Table of mean nearest-neighbour distance and density for crystals that contain nitrogen

This table covers 10 crystals that contain nitrogen. It gives their mean nearest-neighbour distance and density, calculated with MACE-MPA-0+D3(BJ). The program was MACE. Mean atomic mass comes from the chemical formula alone, not from the calculations.

```
crystal,structure,mean nearest-neighbour distance (Å),density (g/cm³),mean atomic mass (u)
B6P5N,P31m,1.828,3.0,19.5
SnH4N2F2,C2/m,1.323,3.6,21.0
ScN,rock salt,2.238,4.4,29.5
Zr2BrN2Cl,Pmm2,2.329,4.4,54.3
Al2InN3,P3m1,1.918,4.9,35.1
ScTaN2O,Cmmm,1.946,5.6,54.0
InAlN2,I-42d,1.958,5.6,42.5
In2PN,R3m,2.298,5.6,68.7
Ba3SbN,Pm-3m,2.953,5.6,109.6
Hf3N4,I-43d,2.046,9.5,84.5
```

As a rule, the mean atomic mass is higher where the mean nearest-neighbour distance is larger. The rule is not strict. Compare ScN and ScTaN2O. The mean nearest-neighbour distance of ScN is larger: 2.238 Å against 1.946 Å. But its mean atomic mass is lower: 29.5 u against 54.0 u. The mean nearest-neighbour distance ranges from 1.323 Å for SnH4N2F2 to 2.953 Å for Ba3SbN.